# Point defects in crystals that contain silicon: maximum atomic spin moment and gap between filled and empty levels

The table lists the maximum atomic spin moment and gap between filled and empty levels of 14 point defects in crystals that contain silicon, calculated with HSE06@PBE in GPAW. The crystal structures were relaxed beforehand with PBE, a different method from the one used for these values.

| crystal | crystal structure | defect | max. spin moment of an atom (μB) | gap between filled and empty levels (eV) |
|---|---|---|---|---|
| SiC | P6_3mc | C interstitial, cell of 73 atoms | 0.219 | 0.993 |
| LiSiNO | Pca2_1 | N vacancy, cell of 31 atoms | 0.172 | 1.635 |
| Al4SiO8 | C2/m | 6.25% N | 0.241 | 2.054 |
| Si3N4 | P6_3/m | N interstitial, cell of 29 atoms | 0.162 | 2.226 |
| NaLiSi2Ge2N6 | Cm | 5.56% C | 0.233 | 2.251 |
| Si5Ge7N16 | P1 | C-doped, cell of 28 atoms | 0.242 | 2.319 |
| LuTaSi2O8 | I-4 | Si vacancy (site 1 of 2), cell of 23 atoms | 0.436 | 2.420 |
| SiGeO4 | C222_1 | Si vacancy, cell of 23 atoms | 0.585 | 2.423 |
| SiSn3O8 | R-3 | N-doped, cell of 24 atoms | 0.286 | 2.525 |
| HfSiO4 | I4_1/amd | 25% Nb | 0.753 | 2.596 |
| SiGeN2O | Cm | C-doped, cell of 30 atoms | 0.256 | 2.727 |
| SiCO4 | C222_1 | 12.5% N | 0.295 | 2.887 |
| Si3SnO8 | C2/m | 12.5% N | 0.310 | 2.964 |
| Si3GeO8 | C2 | 6.25% N | 0.296 | 3.067 |

In most cases, a crystal with a larger gap between filled and empty levels also has a larger maximum atomic spin moment. The tendency does not hold for C-doped SiGeN2O and the Si vacancy in LuTaSi2O8: C-doped SiGeN2O has the larger gap between filled and empty levels, 2.727 eV against 2.420 eV, but a smaller maximum atomic spin moment, 0.256 μB against 0.436 μB. HfSiO4 with 25% Nb has the largest maximum atomic spin moment in the table, 0.753 μB, and the N interstitial in Si3N4 the smallest, 0.162 μB.